I calculated the density of states near the Fermi level and work function of 11 films with (10-10) faces with PBE, using VASP 6.6.1, and collected the results in the table below. The geometries were relaxed with PBEsol in a separate step before I ran these calculations.

| crystal | crystal structure | film | DOS within 0.2 eV of the Fermi level (states/eV per atom) | work function (eV) |
|---|---|---|---|---|
| Pd(10-10) | hcp | 11.8 Å | 2.08 | 5.2 |
| Sr(10-10) | hcp | 14.5 Å | 1.43 | 2.5 |
| Hf(10-10) | hcp | 8.2 Å | 1.28 | 3.9 |
| Ti2O(10-10) | CdI2 type | 10.2 Å | 1.21 | 3.6 |
| Ta4Nb2C3(10-10) | – | 8 Å, Nb at the surface | 0.76 | 3.3 |
| CoCuSn2(10-10) | P-3m1 | 10.3 Å | 0.72 | 4.2 |
| Li5Mg(10-10) | P-62m | 18.3 Å | 0.50 | 2.9 |
| CdNiSn2(10-10) | P-3m1 | 14.6 Å | 0.46 | 4.2 |
| ZrN(10-10) | – | 8 Å, N at the surface | 0.40 | 3.9 |
| Al2Cu(10-10) | CdI2 type | 12.3 Å | 0.35 | 4.1 |
| Al3Cu(10-10) | P-3m1 | 9.6 Å | 0.32 | 4.0 |

I find the highest density of states near the Fermi level for Pd(10-10) (2.08 states/eV per atom) and the lowest density of states near the Fermi level for Al3Cu(10-10) (0.32 states/eV per atom). Across this table, the density of states near the Fermi level shows no clear dependence on the work function.